## Computed volume per atom, bulk modulus, Young's modulus and Poisson's ratio for crystals of space group Cm

This table contains the volume per atom, bulk modulus, Young's modulus and Poisson's ratio of 9 crystals of space group Cm. All values were obtained from calculations with MACE-MPA-0+D3(BJ) in MACE.

| crystal | volume per atom (Å³) | bulk modulus (GPa) | Young's modulus (GPa) | Poisson's ratio |
|---|---|---|---|---|
| Hf4Se7S | 23.579 | 33.9 | 63.05 | 0.19 |
| MnCdSe2 | 26.932 | 44.1 | 29.39 | 0.39 |
| YSc4In2N7 | 12.064 | 182.5 | 298.64 | 0.23 |
| GaInAsN | 19.978 | 61.2 | 51.59 | 0.36 |
| Ga3In3AsP5 | 23.528 | 74.1 | 88.17 | 0.30 |
| Ba2SrTi3O9 | 12.751 | 126.9 | 173.34 | 0.27 |
| Mg4ZnCdO6 | 12.576 | 120.6 | 102.30 | 0.36 |
| Ga3InTe2SeS | 27.878 | 27.5 | 36.29 | 0.28 |
| Al3In3Sb3As2P | 27.683 | 59.2 | 60.51 | 0.33 |

Among these crystals, the volume per atom is largest for Ga3InTe2SeS (27.878 Å³) and smallest for YSc4In2N7 (12.064 Å³). A tendency can be observed for the volume per atom to be smaller in crystals whose bulk modulus is higher, though not without exceptions. Compared with Hf4Se7S, Al3In3Sb3As2P has the higher bulk modulus (59.2 GPa against 33.9 GPa) and nevertheless the larger volume per atom (27.683 Å³ against 23.579 Å³), contrary to the tendency. Separating the 3 crystals that contain selenium from the remainder gives mean values of the volume per atom of 26.130 Å³ and 18.097 Å³, respectively.